For 8 crystals that contain mercury I calculated the volume per atom and density with PET-OMAD-S in UPET 0.3.1. The results are in the table that follows. Unlike the calculated columns, the mean atomic mass needs nothing beyond the formula.

| crystal | structure | volume per atom (Å³) | density (g/cm³) | mean atomic mass (u) |
|---|---|---|---|---|
| Rb2HgF4 | I4/mmm | 20.522 | 5.173 | 63.9 |
| HgSb3 | Cu3Au type | 25.623 | 9.168 | 141.5 |
| ZnHg3Te2S2 | Cm | 27.932 | 7.331 | 123.3 |
| ZnHg2PbSe4 | R3m | 29.028 | 7.077 | 123.7 |
| V6HgGe | Pm-3 | 13.763 | 8.730 | 72.4 |
| NaHg2 | cubic Laves | 25.057 | 9.370 | 141.4 |
| Li3Hg | Fm-3m | 16.782 | 5.477 | 55.4 |
| HgSiBi2 | P3m1 | 33.872 | 7.925 | 161.7 |

HgSiBi2 has the largest volume per atom in the table, at 33.872 Å³, and V6HgGe the smallest volume per atom, at 13.763 Å³. In general, a higher mean atomic mass goes with a larger volume per atom in this set, with some exceptions. An example against the trend: HgSb3 has a higher mean atomic mass than ZnHg2PbSe4, 141.5 u compared with 123.7 u, and still a smaller volume per atom, 25.623 Å³ compared with 29.028 Å³.